**Computed mean nearest-neighbour distance and density across crystals of three elements**

This section collects mean nearest-neighbour distance and density for 13 crystals of three elements. The values are results of PBE calculations carried out with VASP 6.6.1. The mean atomic mass listed in the table is not a calculated result. It follows directly from the chemical formula.

```
crystal	mean atomic mass (u)	mean nearest-neighbour distance (Å)	density (g/cm³)
TiSi2O6 (C222)	22.23	1.6502	2.31
KLiS (P6_3/mmc)	26.03	2.7290	1.86
Ti4CN3 (Cmmm)	30.69	2.1255	5.24
TiWSi4 (Amm2)	57.34	2.5695	6.72
HfTiC2 (P6_3mc)	62.59	2.0644	7.98
CoNiAs2 (Pnnm)	66.87	2.4258	7.86
CoPt2Si6 (I4/mmm)	68.62	2.4160	7.56
RbOs2S6 (Fd-3m)	73.14	2.4785	4.96
Al3Ga2Sb5 (Cm)	82.92	2.6941	4.57
Mn3CoTe4 (C2/m)	91.77	2.7504	7.07
BaAg2Se2 (P-3m1)	102.20	2.8783	6.21
ScAuGe (P4_2/mmc)	104.85	2.7862	8.05
K3NaAu8 (P3m1)	143.00	3.0293	10.33
```

The mean atomic mass and the mean nearest-neighbour distance tend to rise together: a higher mean atomic mass usually comes with a larger mean nearest-neighbour distance. An exception is found in CoPt2Si6 and KLiS. The mean atomic mass is 68.62 u for CoPt2Si6 and 26.03 u for KLiS, so CoPt2Si6 has the higher mean atomic mass, while its mean nearest-neighbour distance, 2.4160 Å, is smaller than that of KLiS, 2.7290 Å. Of all entries, TiSi2O6 shows the smallest mean nearest-neighbour distance, 1.6502 Å, and K3NaAu8 the largest, 3.0293 Å.